# Calculated band gaps of crystals of space group R3m that contain arsenic

For 8 crystals of space group R3m that contain arsenic, the band gaps below were calculated with PBEsol using Quantum ESPRESSO. The mean atomic mass is taken from the formula, not from any calculation.

```
crystal	mean atomic mass (u)	band gap (eV)
B5Sb4As	62	0.62
Ga5Sb4As	91	0.00
Al5Sb4As	70	0.38
AlIn4As2P3	73	0.33
GaInAsN	68	0.00
In5Sb4As	114	0.00
In5AsP4	77	0.23
Ga4In3Sb2As5	89	0.00
```

The 3 crystals that contain gallium have a mean band gap of 0.00 eV, the others one of 0.31 eV. Crystals with a higher mean atomic mass mostly have a smaller band gap. Against this, In5AsP4 has a higher mean atomic mass than GaInAsN (77 u against 68 u) but a larger band gap (0.23 eV against 0.00 eV). With PBEsol, calculated band gaps are usually smaller than those measured.